# Films with (10-10) faces and their calculated density of states near the Fermi level and work function

Calculated values of the density of states near the Fermi level and work function for 12 films with (10-10) faces are summarized below. The calculations used PW91 as implemented in SIESTA. Relaxation of the crystal structures had been carried out earlier, with PBEsol.

| crystal | crystal structure | film | DOS within 0.2 eV of the Fermi level (states/eV per atom) | work function (eV) |
|---|---|---|---|---|
| NiPd(10-10) | R-3m | 3.8 Å | 1.653 | 4.772 |
| Ru(10-10) | hcp | 9.3 Å | 1.327 | 4.573 |
| NiCu(10-10) | R-3m | 4.3 Å | 1.095 | 4.733 |
| VP(10-10) | NiAs type | 5.4 Å | 0.962 | 4.706 |
| TiGaNi(10-10) | P-62m | 17.4 Å | 0.758 | 3.897 |
| TiCrSb2(10-10) | P-3m1 | 14.0 Å | 0.549 | 4.589 |
| Ti2CN(10-10) | R-3m | 4.3 Å | 0.543 | 3.653 |
| PdSe(10-10) | NiAs type | 9.9 Å | 0.539 | 5.195 |
| ZrTi2N3(10-10) | P-3m1 | 5.3 Å | 0.521 | 3.606 |
| TaCrC2(10-10) | R-3m | 4.4 Å | 0.441 | 3.893 |
| HfN(10-10) | NiAs type | 10.8 Å | 0.362 | 3.132 |
| ScCuSi(10-10) | P-62m | 21.9 Å | 0.241 | 2.828 |

The density of states near the Fermi level and the work function broadly rise together: a higher density of states near the Fermi level usually goes with a larger work function. Compared with PdSe(10-10), Ru(10-10) has a higher density of states near the Fermi level (1.327 states/eV per atom versus 0.539 states/eV per atom) but a work function that is smaller (4.573 eV versus 5.195 eV), contrary to the general tendency. The density of states near the Fermi level hardly distinguishes Ti2CN(10-10) from PdSe(10-10), with 0.543 states/eV per atom and 0.539 states/eV per atom. Their work functions, however, are 3.653 eV and 5.195 eV.